The following table contains band gap, formation energy and mean nearest-neighbour distance for 13 crystals of space group C2. The values were calculated with VASP 6.6.1 at the PBEsol level.

```
crystal           band gap (eV)  formation energy (eV/atom)  mean nearest-neighbour distance (Å)
Ge2SnO6                   2.570                      −1.603                                1.775
ZrTiFe2Pb2Bi2O12          0.565                      −1.844                                1.992
LuSc5Ta2O14               3.360                      −3.395                                2.020
MgZn2Cd3O6                0.277                      −1.432                                2.035
In2Au2Te3O3               0.000                      −0.493                                2.311
ZnCdHgS3                  0.750                      −0.429                                2.405
Zr2Zn2Cu3AgSe8            0.717                      −0.581                                2.427
Cd2Cu3AgSn2Se8            0.000                      −0.325                                2.457
CrCdSi                    0.000                       0.198                                2.474
Al8Cu3Ru                  0.000                      −0.242                                2.487
TiVSi3Ge                  0.000                      −0.536                                2.508
MgHg2Se3                  0.733                      −0.494                                2.547
CdAu10Sn                  0.000                      −0.070                                2.846
```

For the 5 crystals that contain oxygen, the band gap averages 1.354 eV, whereas the remaining crystals average 0.275 eV. Where the band gap is larger, the formation energy is, as a rule, lower. Against this trend, the formation energy of ZnCdHgS3 (−0.429 eV/atom) is higher than that of MgZn2Cd3O6 (−1.432 eV/atom), even though the band gap of ZnCdHgS3 (0.750 eV) is larger than that of MgZn2Cd3O6 (0.277 eV). Such calculations give no indication of whether every one of these crystals can be made, and some of them exist only on paper.